I ran PBE calculations in CP2K for 10 sheets that contain molybdenum. The table gives the resulting electron affinity, ionisation energy and minimum direct gap for each of them. The crystal structures come from an earlier relaxation with PBE+D3(BJ).

```
crystal           form  electron affinity (eV)  ionisation energy (eV)  minimum direct gap (eV)
WMoTe4        2 layers                   3.740                     4.7                      1.0
WMoTeSe3      2 layers                   3.562                     4.5                      1.2
WMoSe4        2 layers                   3.844                     5.0                      1.3
MoSe2         2 layers                   3.956                     5.1                      1.5
WMoO4         2 layers                   5.410                     6.4                      1.6
WMoS4         3 layers                   4.211                     5.2                      1.6
WMo2S6    single layer                   4.123                     5.8                      1.7
MoS2          3 layers                   4.311                     5.3                      1.8
W2MoS6    single layer                   3.927                     5.8                      1.8
CdMoTeO6  single layer                   5.050                     8.3                      3.3
```

The largest minimum direct gap in the table belongs to CdMoTeO6 (3.3 eV), the smallest to WMoTe4 (1.0 eV). I see a tendency for ionisation energy and minimum direct gap to go up together, with some exceptions.

Compare WMoO4 with MoS2: with ionisation energy values of 6.4 eV and 5.3 eV, the ionisation energy of WMoO4 is higher. Its minimum direct gap, however, is smaller, at 1.6 eV against 1.8 eV. If I take only the 7 crystals that contain tungsten, the mean minimum direct gap is 1.5 eV. Without them it is 2.2 eV.